## Point defects in crystals that contain cadmium compared by outward shift of the neighbours and gap between filled and empty levels

The table lists the outward shift of the neighbours and gap between filled and empty levels of 7 point defects in crystals that contain cadmium. All values were calculated with r2SCAN in VASP.

```
crystal	crystal structure	defect	mean outward shift of neighbours (Å)	gap between filled and empty levels (eV)
ZnCd2SeS2	P3m1	Cd vacancy (next to 1 S and 3 Se), cell of 23 atoms	-0.229	0.0
Mg2ZnCd2Te5	Cm	Zn-on-Cd antisite (site 1 of 2), cell of 30 atoms	-0.153	1.9
Mg2Cd3Te5	R3m	Te vacancy (site 2 of 5), cell of 29 atoms	-0.287	1.4
ZnCd3Se2S2	P3m1	S vacancy (next to 1 Cd and 3 Zn), cell of 31 atoms	-0.001	1.4
Ba2CdWO6	Fm-3m	Ba vacancy, cell of 29 atoms	0.082	0.0
CdHg3Te4	P-43m	Hg vacancy, cell of 31 atoms	-0.256	0.0
MgZn2CdO4	R3m	O vacancy (next to 1 Cd and 3 Mg), cell of 31 atoms	-0.043	1.5
```

The outward shift of the neighbours does not follow the gap between filled and empty levels in any clear way here.